**Computed maximum gap near the Fermi level and substitution energy of arsenic-doped crystals**

The maximum gap near the Fermi level and substitution energy shown here were obtained from PBEsol calculations in SIESTA 5.4.2 for 9 arsenic-doped crystals.

```
crystal     crystal structure                      defect  max. gap near the Fermi level (eV)  substitution energy (eV)
Pb5Te2Se2S                R3m  As-doped, cell of 30 atoms                               0.312                      1.25
Si3Ge                   P-4m2  As-doped, cell of 32 atoms                               0.289                      0.46
BeTe                 wurtzite  As-doped, cell of 36 atoms                               2.582                      1.07
SiO2                       C2  As-doped, cell of 24 atoms                               3.038                      5.72
Zn2BeHgTe4               Pmm2  As-doped, cell of 32 atoms                               1.098                      0.75
Hf2SN2               P6_3/mmc  As-doped, cell of 30 atoms                               0.623                      2.93
ZnCd2Te2Se               P3m1  As-doped, cell of 24 atoms                               0.666                      1.79
Si3Ge7                    R3m  As-doped, cell of 30 atoms                               0.209                      0.57
Si3Ge5                     Cm  As-doped, cell of 32 atoms                               0.402                      0.61
```

I found that a larger maximum gap near the Fermi level usually went together with a higher substitution energy. This did not hold for As-doped BeTe and As-doped Hf2SN2. The maximum gap near the Fermi level of As-doped BeTe was larger, 2.582 eV against 0.623 eV, yet its substitution energy was lower, 1.07 eV against 2.93 eV. At the top end, the maximum gap near the Fermi level of As-doped SiO2 was 3.038 eV. At the bottom end was As-doped Si3Ge7, with a maximum gap near the Fermi level of 0.209 eV. All defects were treated as neutral. Their energies referred to atoms exchanged with the pure elements.